# Density of states near the Fermi level, Fermi velocity and volume per atom of crystals of space group R-3m that contain tungsten

Using r2SCAN in GPAW 26.7.0, density of states near the Fermi level, Fermi velocity and volume per atom were calculated for 10 crystals of space group R-3m that contain tungsten, and the table gives the results. Mean atomic masses are taken from the formula and are not results of the calculations.

```json
[
  {"crystal": "WMoC2", "DOS within 0.2 eV of the Fermi level (states/eV per atom)": 0.55, "mean atomic mass (u)": 75.95, "mean Fermi velocity (×10⁵ m/s)": 6.42, "volume per atom (Å³)": 10.386},
  {"crystal": "HfWC2", "DOS within 0.2 eV of the Fermi level (states/eV per atom)": 0.26, "mean atomic mass (u)": 96.59, "mean Fermi velocity (×10⁵ m/s)": 6.40, "volume per atom (Å³)": 11.275},
  {"crystal": "CuW", "DOS within 0.2 eV of the Fermi level (states/eV per atom)": 0.59, "mean atomic mass (u)": 123.69, "mean Fermi velocity (×10⁵ m/s)": 6.05, "volume per atom (Å³)": 14.153},
  {"crystal": "WMo", "DOS within 0.2 eV of the Fermi level (states/eV per atom)": 0.70, "mean atomic mass (u)": 139.90, "mean Fermi velocity (×10⁵ m/s)": 7.03, "volume per atom (Å³)": 16.250},
  {"crystal": "TaWSi2", "DOS within 0.2 eV of the Fermi level (states/eV per atom)": 0.69, "mean atomic mass (u)": 105.24, "mean Fermi velocity (×10⁵ m/s)": 4.87, "volume per atom (Å³)": 16.282},
  {"crystal": "NbWSi2", "DOS within 0.2 eV of the Fermi level (states/eV per atom)": 0.70, "mean atomic mass (u)": 83.23, "mean Fermi velocity (×10⁵ m/s)": 5.01, "volume per atom (Å³)": 16.302},
  {"crystal": "TiW", "DOS within 0.2 eV of the Fermi level (states/eV per atom)": 1.39, "mean atomic mass (u)": 115.85, "mean Fermi velocity (×10⁵ m/s)": 3.91, "volume per atom (Å³)": 16.513},
  {"crystal": "NbW", "DOS within 0.2 eV of the Fermi level (states/eV per atom)": 1.07, "mean atomic mass (u)": 138.37, "mean Fermi velocity (×10⁵ m/s)": 5.10, "volume per atom (Å³)": 17.372},
  {"crystal": "TaW", "DOS within 0.2 eV of the Fermi level (states/eV per atom)": 0.99, "mean atomic mass (u)": 182.39, "mean Fermi velocity (×10⁵ m/s)": 5.20, "volume per atom (Å³)": 17.436},
  {"crystal": "HfW", "DOS within 0.2 eV of the Fermi level (states/eV per atom)": 1.28, "mean atomic mass (u)": 181.17, "mean Fermi velocity (×10⁵ m/s)": 4.66, "volume per atom (Å³)": 18.765}
]
```

On the whole, the crystals with a higher density of states near the Fermi level are also those with a larger volume per atom, with some exceptions. TiW runs against this: its density of states near the Fermi level is higher than that of TaW (1.39 states/eV per atom against 0.99 states/eV per atom), yet its volume per atom, 16.513 Å³, is smaller than the 17.436 Å³ of TaW. HfW shows the largest volume per atom here (18.765 Å³), WMoC2 the smallest (10.386 Å³).